## Results for crystals that contain sulfur: density and elastic constant C33

Calculated values of density and elastic constant C33 follow for 10 crystals that contain sulfur. Method: PET-MAD-S 1.6. Program: UPET.

| crystal | structure | density (g/cm³) | C33 (GPa) |
|---|---|---|---|
| Pb5Te2Se2S | R3m | 7.89 | 62 |
| Pt4Te3SeS4 | R3m | 7.79 | 77 |
| Sb2CS | R3m | 5.82 | 190 |
| InCuSeS | R3m | 5.30 | 97 |
| Mg2HgTe2S | P3m1 | 4.86 | 74 |
| MgCu3Se2S2 | P3m1 | 4.55 | 108 |
| Y3AlCdS7 | P6_3 | 4.10 | 106 |
| Mg4PbS5 | I4/mmm | 3.88 | 141 |
| BeS | wurtzite | 2.36 | 218 |
| BaNa4S2Cl2 | P4/mmm | 2.26 | 37 |

There is no clear trend between the density and the elastic constant C33 here. The 3 crystals that contain tellurium have a mean density of 6.85 g/cm³. The others average 4.04 g/cm³.

Caveat: a calculated result does not mean the crystal can be made. Some of these crystals exist only on paper.